Computed change in volume per atom, maximum gap near the Fermi level and distance to the site's neighbours for point defects in crystals that contain silicon

Each row of the table is one of 8 point defects in crystals that contain silicon. The columns give the change in volume per atom, maximum gap near the Fermi level and distance to the site's neighbours. These are results of PBE calculations in VASP.

| crystal | crystal structure | defect | change in volume (%) | max. gap near the Fermi level (eV) | mean distance to neighbours (Å) |
|---|---|---|---|---|---|
| Si | diamond | 1.85% C | -2.18 | 0.32 | 2.040 |
| BaAlSiH | P3m1 | Sn-doped, +0.5% biaxial strain in the (0001) plane, cell of 36 atoms | 0.80 | 0.57 | 1.935 |
| Si2C3 | I-4m2 | 3.33% B | 0.81 | 1.09 | 1.909 |
| Mg2SiSnN4 | I-4 | Ge-doped, cell of 32 atoms | 1.36 | 1.93 | 1.885 |
| Si5GeN8 | I-4 | O-doped, cell of 28 atoms | 1.60 | 1.89 | 1.890 |
| SiC | zinc blende | 3.7% P | 2.07 | 1.24 | 2.154 |
| SiO2 | C2 | 12.5% Al | 2.76 | 5.42 | 1.744 |
| SiSn3O8 | R-3 | F-doped, cell of 24 atoms | 7.01 | 0.25 | 2.235 |

SiO2 with 12.5% Al has the largest maximum gap near the Fermi level, with 5.42 eV. F-doped SiSn3O8 has the smallest, with 0.25 eV. As a rule, a larger maximum gap near the Fermi level goes with a smaller distance to the site's neighbours in this table. The tendency does not hold for SiC with 3.7% P and Sn-doped BaAlSiH. The maximum gap near the Fermi level of SiC with 3.7% P is 1.24 eV, that of Sn-doped BaAlSiH is 0.57 eV. The distance to the site's neighbours of SiC with 3.7% P is 2.154 Å, that of Sn-doped BaAlSiH is 1.935 Å, so it is larger for SiC with 3.7% P.